# Table of volume per atom, minimum optical phonon frequency and formation energy: crystals that contain lead

For 8 crystals that contain lead, the following table gives the volume per atom, minimum optical phonon frequency and formation energy. All values were calculated with SevenNet-l3i5, using SevenNet.

```
crystal     structure  volume per atom (Å³)  min. optical phonon at Γ (cm⁻¹)  formation energy (eV/atom)
Sn4PbSe5       I4/mmm                  28.3                              -48                       -0.46
SrTi2PbO6        P4mm                  12.8                              -74                       -2.72
SrRu2PbO6       I-42m                  12.6                              -87                       -1.34
MgNb2Pb3O9      P-3m1                  13.8                              -93                       -2.02
La6ZnPbC2      P4/mmm                  28.7                             -112                       -0.32
NbPb2BiO6        I4/m                  15.4                             -123                       -1.61
GaPb2BiO6       Fm-3m                  13.9                             -197                       -1.09
ZrTiPb2O6      P4/mcc                  13.6                             -293                       -2.34
```

No crystal in the table exceeds Sn4PbSe5 in minimum optical phonon frequency, which reaches -48 cm⁻¹ there, and none falls below ZrTiPb2O6, at -293 cm⁻¹. Knowing the formation energy of a crystal in this table tells us little about its minimum optical phonon frequency. Frequencies listed with a minus sign are imaginary frequencies. Where one appears, the structure is not stable in the form given.